This table collects calculated density and formation energy for 10 crystals that contain silicon. The method throughout is PET-OMAD-S, and the program is UPET. The mean atomic mass is not a result of the calculations. It follows directly from the chemical formula.

```json
[
  {"crystal": "MgHgPtSi (P6_3mc)", "density (g/cm³)": 10.636, "formation energy (eV/atom)": -0.43, "mean atomic mass (u)": 112.0},
  {"crystal": "Zn2SiSnSb4 (I-4)", "density (g/cm³)": 5.482, "formation energy (eV/atom)": 0.02, "mean atomic mass (u)": 95.6},
  {"crystal": "La2AlPtSi2 (Imm2)", "density (g/cm³)": 7.009, "formation energy (eV/atom)": -0.91, "mean atomic mass (u)": 92.7},
  {"crystal": "Ru4Si3Pb (R3)", "density (g/cm³)": 10.021, "formation energy (eV/atom)": -0.26, "mean atomic mass (u)": 87.0},
  {"crystal": "SiSn2C (Cm)", "density (g/cm³)": 5.381, "formation energy (eV/atom)": 0.55, "mean atomic mass (u)": 69.4},
  {"crystal": "TiWSiC (R3m)", "density (g/cm³)": 8.863, "formation energy (eV/atom)": -0.46, "mean atomic mass (u)": 68.0},
  {"crystal": "Si5Ge6Sn (Pm)", "density (g/cm³)": 4.314, "formation energy (eV/atom)": 0.04, "mean atomic mass (u)": 57.9},
  {"crystal": "Si3Ge2 (Imm2)", "density (g/cm³)": 3.634, "formation energy (eV/atom)": 0.01, "mean atomic mass (u)": 45.9},
  {"crystal": "Si3Ge (Fmm2)", "density (g/cm³)": 2.993, "formation energy (eV/atom)": 0.11, "mean atomic mass (u)": 39.2},
  {"crystal": "MoSiC2 (Ima2)", "density (g/cm³)": 5.336, "formation energy (eV/atom)": 0.32, "mean atomic mass (u)": 37.0}
]
```

The mean atomic mass and the density tend to go together here. Where the mean atomic mass is higher, the density is mostly higher as well. Compare Zn2SiSnSb4 with Ru4Si3Pb: the mean atomic mass of Zn2SiSnSb4 is higher (95.6 u against 87.0 u), while its density is lower (5.482 g/cm³ against 10.021 g/cm³). This runs against the tendency. For Zn2SiSnSb4, the heavier atoms would by themselves give a higher density than for Ru4Si3Pb. Its atoms, however, take up more room (29.0 Å³ per atom against 14.4 Å³), and this is what makes Zn2SiSnSb4 the less dense of the two. Si3Ge2 and MoSiC2 likewise go against the tendency. Of the two, Si3Ge2 has the higher mean atomic mass (45.9 u, compared with 37.0 u for MoSiC2), and still its density of 3.634 g/cm³ is lower than the 5.336 g/cm³ of MoSiC2. Si3Ge2 is less dense than MoSiC2 even though its atoms are heavier. The reason is that they take up more room, 21.0 Å³ per atom against 11.5 Å³, and density is the mean atomic mass divided by the volume per atom. A mean density of 3.647 g/cm³ is found for the 3 crystals that contain germanium, against 7.533 g/cm³ for all other crystals in the table.